The table below lists the calculated mean nearest-neighbour distance and lattice parameter b of 6 crystals of space group Pmna, obtained with SevenNet-l3i5 in SevenNet 0.13.0.

<table>
<tr><th>crystal</th><th>mean nearest-neighbour distance (Å)</th><th>b (Å)</th></tr>
<tr><td>SnSb</td><td>3.037</td><td>12.05</td></tr>
<tr><td>SiGeSn</td><td>2.490</td><td>8.15</td></tr>
<tr><td>Sr2ZrHfO6</td><td>2.184</td><td>8.23</td></tr>
<tr><td>Sr2ZrSnO6</td><td>2.183</td><td>8.20</td></tr>
<tr><td>Sr2ZrRuO6</td><td>2.143</td><td>8.11</td></tr>
<tr><td>Sr2ZrTiO6</td><td>2.127</td><td>8.07</td></tr>
</table>

Reading down the column, SnSb has the largest mean nearest-neighbour distance, 3.037 Å, and Sr2ZrTiO6 the smallest, 2.127 Å. Lattice parameter b and mean nearest-neighbour distance tend to move together here, a larger lattice parameter b mostly coming with a larger mean nearest-neighbour distance. Against the tendency, Sr2ZrHfO6 combines a larger lattice parameter b than SiGeSn (8.23 Å against 8.15 Å) with a mean nearest-neighbour distance that is smaller (2.184 Å against 2.490 Å).